Band gap and electron affinity for films with (010) faces

Covered here: 9 films with (010) faces, each with its band gap and electron affinity as calculated by r2SCAN in VASP. Before the calculations, each structure was relaxed with LDA.

| crystal | crystal structure | film | band gap (eV) | electron affinity (eV) |
|---|---|---|---|---|
| MgZn2TeS2(010) | – | 12 Å, Te at the surface | 1.70 | 3.01 |
| GeSnS2(010) | Cm | 3.9 Å | 1.36 | 3.71 |
| GaAlAs2(010) | Cm | 7.9 Å | 1.89 | 3.73 |
| CdSb(010) | Pbca | 8.2 Å | 0.89 | 3.75 |
| Ge5Te4S(010) | Cm | 8.1 Å | 0.74 | 3.99 |
| Sc2GeTe3Se(010) | Imm2 | 8.6 Å | 0.33 | 4.07 |
| BiSeI(010) | Pnma | 8.4 Å | 2.00 | 4.09 |
| ZnCd2Hg3Te6(010) | Cm | 20.2 Å | 1.02 | 4.11 |
| TiO2(010) | Pnma | 9.2 Å | 3.54 | 4.13 |

- Among all entries, TiO2(010) shows the largest band gap (3.54 eV) and Sc2GeTe3Se(010) the smallest (0.33 eV).
- Here, electron affinity and band gap show no consistent connection.
- Of the entries, 3 contain germanium. Their mean band gap is 0.81 eV, against 1.84 eV for the remainder.